## Work function and density of states near the Fermi level of selected single layers

Calculated values of work function and density of states near the Fermi level are tabulated for 8 single layers. The method is optB86b-vdW and the program VASP 6.6.1. Structural relaxation had been carried out beforehand with PBE.

```
crystal	work function (eV)	DOS within 0.2 eV of the Fermi level (states/eV per atom)
HfMoS4	5.69	0.619
NbCrS4	5.86	0.519
ReWMo2Se8	4.21	0.410
ReWMo2S8	4.45	0.389
ReWMo2Te8	4.24	0.322
VSnSe4	5.65	0.504
NbCrSe4	5.33	0.429
NbCrTe4	4.82	0.466
```

The work function and the density of states near the Fermi level tend to rise together. NbCrS4 and HfMoS4 go against this: NbCrS4 has the larger work function (5.86 eV against 5.69 eV), yet its density of states near the Fermi level is lower (0.519 states/eV per atom against 0.619 states/eV per atom). The extremes of density of states near the Fermi level are HfMoS4 with 0.619 states/eV per atom and ReWMo2Te8 with 0.322 states/eV per atom. Averaged over the 3 crystals that contain rhenium, the density of states near the Fermi level is 0.374 states/eV per atom, against 0.507 states/eV per atom for the rest.